Crystals that contain indium: Young's modulus and Poisson's ratio

The Young's modulus and Poisson's ratio listed here for 7 crystals that contain indium are calculated values (revPBE+D3(BJ), CP2K). Unlike the other columns, the mean atomic mass is fixed by the formula alone.

| crystal | structure | mean atomic mass (u) | Young's modulus (GPa) | Poisson's ratio |
|---|---|---|---|---|
| InN | wurtzite | 64 | 131.58 | 0.327 |
| AlInO3 | R32 | 38 | 228.41 | 0.301 |
| AlIn2As3 | P3m1 | 80 | 77.32 | 0.294 |
| AlIn2Sb3 | P3m1 | 104 | 59.11 | 0.293 |
| InAlSb2 | P-4m2 | 96 | 63.73 | 0.288 |
| InSe | P6_3/mmc | 97 | 40.30 | 0.280 |
| InTe | P6_3/mmc | 121 | 37.75 | 0.267 |

- The highest Young's modulus belongs to AlInO3, at 228.41 GPa, and the lowest Young's modulus to InTe, at 37.75 GPa.
- On the whole, the Young's modulus is lower for crystals whose mean atomic mass is higher.
- An exception: AlIn2Sb3 has a higher mean atomic mass than InSe (104 u against 97 u), yet its Young's modulus is higher (59.11 GPa against 40.30 GPa).